### Crystals that contain selenium: maximum zone-centre phonon frequency without LO shift, formation energy, volume per atom and minimum optical phonon frequency

Calculated data: maximum zone-centre phonon frequency without LO shift, formation energy, volume per atom and minimum optical phonon frequency of 11 crystals that contain selenium. Method: PET-MAD-S 1.6. Program: UPET.

```
crystal             max. phonon at Γ, no LO shift (cm⁻¹)  formation energy (eV/atom)  volume per atom (Å³)  min. optical phonon at Γ (cm⁻¹)
Rb5CuSe3 (P-62m)                                   181.8                       −1.01                 40.07                               18
Sc2Sb2Te5Se (Pm)                                   240.8                       −0.86                 31.02                               43
ScPb2PSe6 (Fm-3m)                                  250.9                       −0.33                 25.27                             −109
NbAsSe4 (Cmmm)                                     228.6                       −0.29                 24.66                             −133
Cd2Sn2Se3S (R3m)                                   213.5                       −0.54                 24.39                               31
ZrZnCu2Se4 (I-42m)                                 258.6                       −0.76                 23.02                               48
TiMoSe4 (Imma)                                     306.9                       −0.83                 21.18                              −84
MgGeSeS (R3m)                                      266.2                       −0.84                 20.60                               57
ZnBeSe2 (P3m1)                                     511.0                       −0.86                 19.96                               75
MgCu5Se3S3 (P3m1)                                  379.2                       −0.44                 19.49                               28
TiSeSN2 (I-4m2)                                    610.7                       −0.03                 14.39                             −184
```

There is a tendency here. Crystals with a higher minimum optical phonon frequency usually have a lower formation energy. An example that breaks the trend is ZrZnCu2Se4, whose minimum optical phonon frequency of 48 cm⁻¹ is higher than the 18 cm⁻¹ of Rb5CuSe3, but whose formation energy of −0.76 eV/atom is higher than the −1.01 eV/atom of Rb5CuSe3. The minimum optical phonon frequency of ZnBeSe2 is 75 cm⁻¹, the highest here. The minimum optical phonon frequency of TiSeSN2 is −184 cm⁻¹, the lowest here. In this table, an imaginary frequency is given with a minus sign. A structure with one is not stable as it stands.